**Calculated maximum atomic spin moment and maximum gap near the Fermi level for point defects in crystals that contain oxygen**

Below are 6 point defects in crystals that contain oxygen with their maximum atomic spin moment and maximum gap near the Fermi level. All values were calculated with SCAN using VASP 6.6.1. Structures come from an earlier relaxation with PBEsol.

```
crystal    crystal structure                                                                 defect  max. spin moment of an atom (μB)  max. gap near the Fermi level (eV)
ZnBe3O4                I-42m  Zn vacancy, +0.5% biaxial strain in the (001) plane, cell of 31 atoms                              0.43                               3.782
Zr3HfO8                 Amm2                                                                6.25% N                              0.50                               2.694
Ba2HfTiO6              Fm-3m                                           Ba vacancy, cell of 29 atoms                              0.14                               2.729
Mg2ZnO3                 Immm  Zn vacancy, +1.5% biaxial strain in the (001) plane, cell of 29 atoms                              0.18                               3.756
ScGaBi2O6                 R3                                             Pb-doped, cell of 40 atoms                              0.19                               2.748
MgZnO2                  R-3m                                           Zn vacancy, cell of 27 atoms                              0.15                               3.522
```

Values of maximum atomic spin moment range from 0.14 μB for the Ba vacancy in Ba2HfTiO6 to 0.50 μB for Zr3HfO8 with 6.25% N. The maximum gap near the Fermi level does not follow the maximum atomic spin moment in any clear way here.